**Crystals that contain tin: band gap and density**

We now look at 18 crystals that contain tin. Their band gap and density, as given below, come from PBE+D3 calculations carried out in CP2K.

| crystal | structure | band gap (eV) | density (g/cm³) |
|---|---|---|---|
| Li2Ag2Sn2SbAs3 | Fmm2 | 0.000 | 5.61 |
| SiGeSn2 | Pm | 0.000 | 4.88 |
| Sn3Te2S4 | P3m1 | 0.000 | 5.19 |
| SiGeSn2O8 | P1 | 2.385 | 3.60 |
| SnO2 | P6_222 | 1.768 | 3.64 |
| SnO2 | Fddd | 1.804 | 3.58 |
| BaSnF4 | P4/nmm | 3.661 | 4.99 |
| ZnSnN2 | R3m | 0.000 | 6.24 |
| SiSnS4 | P2 | 1.457 | 3.07 |
| Cs2GeSnCl6 | P4/mmm | 0.659 | 3.40 |
| CdSnAsP | R3m | 0.000 | 5.06 |
| Si3SnO8 | C2 | 3.379 | 3.10 |
| SnPb3O8 | Immm | 0.000 | 8.38 |
| LiAgSnSbAs | Pmm2 | 0.000 | 5.65 |
| Cs2GeSnBr3Cl3 | Pmmm | 0.443 | 3.83 |
| Rb2SnCl6 | Fm-3m | 2.171 | 3.03 |
| Sr3SnO | Pm-3m | 0.000 | 4.83 |
| SnO2 | R32 | 2.079 | 3.17 |

Crystals with a higher density mostly have a smaller band gap, although this is a tendency rather than a strict rule. Compare BaSnF4 with SiSnS4. Although the density of BaSnF4 (4.99 g/cm³) is higher than that of SiSnS4 (3.07 g/cm³), the band gap of BaSnF4 (3.661 eV) is larger than that of SiSnS4 (1.457 eV).

Although SiSnS4 and Si3SnO8 share nearly the same density, 3.07 g/cm³ and 3.10 g/cm³, they differ clearly in band gap, which is 1.457 eV for SiSnS4 and 3.379 eV for Si3SnO8. For the 3 crystals that contain arsenic, the mean band gap comes to 0.000 eV. The remaining crystals average 1.320 eV.

It is worth remembering that not all crystals considered here are known to be makeable. Calculations of this kind cannot settle that, and some exist only on paper.